The table below lists the mean nearest-neighbour distance and Fermi velocity of 9 crystals that contain lanthanum. All values were calculated with PBE in VASP.

```
crystal,mean nearest-neighbour distance (Å),mean Fermi velocity (×10⁵ m/s)
LaY (NiAs type),3.661,2.701
CaLa2Sc (P-3m1),3.497,1.876
CaLa2Hf (P-3m1),3.418,2.639
La2CuSi (P4/mmm),3.184,3.381
LaGaHg (P-6m2),2.957,4.128
LaS (rock salt),2.939,6.774
LaZnPt2 (P4/mmm),2.845,6.193
LaCu2 (P6/mmm),2.727,5.165
La2C (R-3m),2.595,3.790
```

The smallest mean nearest-neighbour distance in this set, 2.595 Å, belongs to La2C, and the largest mean nearest-neighbour distance, 3.661 Å, belongs to LaY. It can be seen that Fermi velocity and mean nearest-neighbour distance mostly run in opposite directions: the crystals with a higher Fermi velocity usually have a smaller mean nearest-neighbour distance. Not all crystals follow the trend, as LaS and La2C show. The Fermi velocity is higher for LaS (6.774 ×10⁵ m/s versus 3.790 ×10⁵ m/s), but the mean nearest-neighbour distance of LaS, 2.939 Å, is larger than that of La2C, 2.595 Å.